**Calculated degree of spin polarisation near the Fermi level and maximum atomic spin moment for crystals of space group P4/mmm**

The degree of spin polarisation near the Fermi level and maximum atomic spin moment of 8 crystals of space group P4/mmm were calculated with LDA (VWN), using FLEUR MaX-R8.1, and are given in the table. Relaxation of the structures was done earlier, with PBE.

| crystal | degree of spin polarisation (%) | max. spin moment of an atom (μB) |
|---|---|---|
| Mn3Co2Ni | 54.10 | 3.12 |
| Mn4Zn3Au | 33.72 | 3.49 |
| ZrCrN2 | 21.80 | 2.54 |
| HfCrN2 | 15.91 | 2.51 |
| InNi6Sn | 15.76 | 0.07 |
| Ba2NbRuO6 | 7.88 | 0.45 |
| Al2CoNi | 4.65 | 0.18 |
| Co2IrRu | 0.69 | 0.78 |

Crystals with a higher degree of spin polarisation near the Fermi level mostly have a larger maximum atomic spin moment, with some exceptions. Compare InNi6Sn and Co2IrRu. InNi6Sn has a higher degree of spin polarisation near the Fermi level (15.76 % vs 0.69 %), but its maximum atomic spin moment is smaller: 0.07 μB vs 0.78 μB. With degree of spin polarisation near the Fermi level at 15.91 % for HfCrN2 and 15.76 % for InNi6Sn, maximum atomic spin moment still separates them: 2.51 μB and 0.07 μB. Of all entries, Mn4Zn3Au has the largest maximum atomic spin moment, 3.49 μB, and InNi6Sn the smallest maximum atomic spin moment, 0.07 μB.